### Calculated electronic permittivity, formation energy and minimum direct gap for crystals of space group Pnma

This table records the calculated electronic permittivity, formation energy and minimum direct gap for 16 crystals of space group Pnma. All calculations were done with PBEsol in VASP 6.6.1.

```
crystal  electronic relative permittivity  formation energy (eV/atom)  minimum direct gap (eV)
CaTiO3                               6.33                       -3.28                     2.40
CaLiN                                5.92                       -0.74                     1.49
LiMgN                                5.07                       -0.73                     2.29
BaI2                                 4.62                       -2.03                     3.13
SrHfO3                               4.43                       -3.51                     4.21
LiScO2                               3.76                       -3.02                     4.28
PbF2                                 3.72                       -2.35                     4.45
Rb2S                                 3.67                       -1.02                     2.04
BaCl2                                3.39                       -2.63                     4.88
CsCSN                                2.93                       -0.47                     4.20
Li2HIO                               2.88                       -1.54                     4.37
Mg2SiO4                              2.87                       -2.93                     4.71
LiClO3                               2.67                       -0.79                     4.83
LiZnF3                               2.42                       -2.54                     3.95
KClO3                                2.31                       -0.85                     5.56
NaMgF3                               1.96                       -3.26                     6.87
```

On the whole, the electronic permittivity was lower where the minimum direct gap was larger, although the tendency was not strict. The tendency did not hold for PbF2 and LiZnF3. Although the minimum direct gap of PbF2 was larger (4.45 eV, compared with 3.95 eV), its electronic permittivity came out higher (3.72, compared with 2.42).

In this set, the electronic permittivity was highest for CaTiO3, with 6.33, and lowest for NaMgF3, with 1.96. A mean electronic permittivity of 2.70 was found for the 3 crystals that contain fluorine, and one of 3.91 for all others.